This report covers 6 single layers that contain oxygen. For each of them I calculated the density of states near the Fermi level and work function with AM05 in SIESTA, and the table gives the values.

```
crystal  DOS within 0.2 eV of the Fermi level (states/eV per atom)  work function (eV)
TiClO                                                        0.497                 5.0
FeClO                                                        1.010                 6.1
Ta2GeO2                                                      0.525                 5.0
Mo2GeO2                                                      1.026                 4.7
VClO                                                         0.868                 5.0
Mn2GeO2                                                      0.525                 4.4
```

Of the crystals in the table, Mo2GeO2 has the highest density of states near the Fermi level (1.026 states/eV per atom) and TiClO the lowest density of states near the Fermi level (0.497 states/eV per atom). In this table, the density of states near the Fermi level and the work function show no clear connection. FeClO and Mo2GeO2 have nearly the same density of states near the Fermi level (1.010 states/eV per atom and 1.026 states/eV per atom), yet their work function differs clearly, at 6.1 eV against 4.7 eV.